### Crystals of three elements: calculated minimum direct gaps

For 10 crystals of three elements, the minimum direct gaps listed here were calculated with PBE+D3, using PySCF. Before these calculations, the structures were relaxed with another method, PBE+D3(BJ). As for the mean atomic mass, it follows from the formula and involves no calculation.

| crystal | structure | mean atomic mass (u) | minimum direct gap (eV) |
|---|---|---|---|
| Ga6PN5 | P-6m2 | 43 | 0.3 |
| AlB5P6 | P-62m | 22 | 0.5 |
| B6PN5 | P-6m2 | 14 | 0.5 |
| CdSnS3 | R-3 | 65 | 0.7 |
| SnSeS | P2_1/m | 77 | 0.9 |
| LiLaO2 | P4/mmm | 44 | 0.9 |
| Sb4Se3S3 | Pmn2_1 | 82 | 0.9 |
| LiSbO2 | P4mm | 40 | 1.5 |
| LiAsO2 | P4mm | 28 | 1.5 |
| Al2SeS | P3m1 | 41 | 2.4 |

Here the minimum direct gap and the mean atomic mass appear to vary independently of each other. Between Ga6PN5 and Al2SeS lies the full spread in minimum direct gap, from 0.3 eV to 2.4 eV.